### Calculated maximum atomic spin moments for crystals that contain iron

The maximum atomic spin moments shown for these 15 crystals that contain iron come from PBEsol calculations run in GPAW 26.7.0. The column of mean atomic mass is taken from the formula of each crystal.

```json
[
  {"crystal": "VFe2N3", "structure": "P3m1", "mean atomic mass (u)": 34, "max. spin moment of an atom (μB)": 0.45},
  {"crystal": "CrFeCo6Si8", "structure": "R3", "mean atomic mass (u)": 43, "max. spin moment of an atom (μB)": 0.49},
  {"crystal": "Fe3RuW2", "structure": "Ama2", "mean atomic mass (u)": 106, "max. spin moment of an atom (μB)": 1.22},
  {"crystal": "Fe3NiB4", "structure": "Imm2", "mean atomic mass (u)": 34, "max. spin moment of an atom (μB)": 1.34},
  {"crystal": "CrFeB2", "structure": "Pmc2_1", "mean atomic mass (u)": 32, "max. spin moment of an atom (μB)": 1.41},
  {"crystal": "FeSb", "structure": "Cmcm", "mean atomic mass (u)": 89, "max. spin moment of an atom (μB)": 1.42},
  {"crystal": "Fe2N", "structure": "P-3m1", "mean atomic mass (u)": 42, "max. spin moment of an atom (μB)": 1.65},
  {"crystal": "YZrFe4", "structure": "F-43m", "mean atomic mass (u)": 67, "max. spin moment of an atom (μB)": 1.79},
  {"crystal": "FeBiBr", "structure": "Pmn2_1", "mean atomic mass (u)": 115, "max. spin moment of an atom (μB)": 2.18},
  {"crystal": "Fe3Ni2", "structure": "Immm", "mean atomic mass (u)": 57, "max. spin moment of an atom (μB)": 2.55},
  {"crystal": "Ca2FeCuO4", "structure": "P4/mmm", "mean atomic mass (u)": 33, "max. spin moment of an atom (μB)": 2.59},
  {"crystal": "Fe5Co2NiPd2", "structure": "Amm2", "mean atomic mass (u)": 67, "max. spin moment of an atom (μB)": 2.76},
  {"crystal": "FePt3", "structure": "Cu3Au type", "mean atomic mass (u)": 160, "max. spin moment of an atom (μB)": 3.15},
  {"crystal": "FeSO4", "structure": "Cmcm", "mean atomic mass (u)": 25, "max. spin moment of an atom (μB)": 3.50},
  {"crystal": "BaZrFe2O6", "structure": "R3", "mean atomic mass (u)": 44, "max. spin moment of an atom (μB)": 3.63}
]
```

Sorting the table by mean atomic mass leaves the maximum atomic spin moment without a clear pattern. BaZrFe2O6 has the largest maximum atomic spin moment in the table (3.63 μB). The smallest belongs to VFe2N3 (0.45 μB). Averaged over the 3 crystals that contain oxygen, the maximum atomic spin moment is 3.24 μB, against 1.70 μB for the rest.

These calculations say nothing about whether every crystal listed can be made, and some are known only on paper.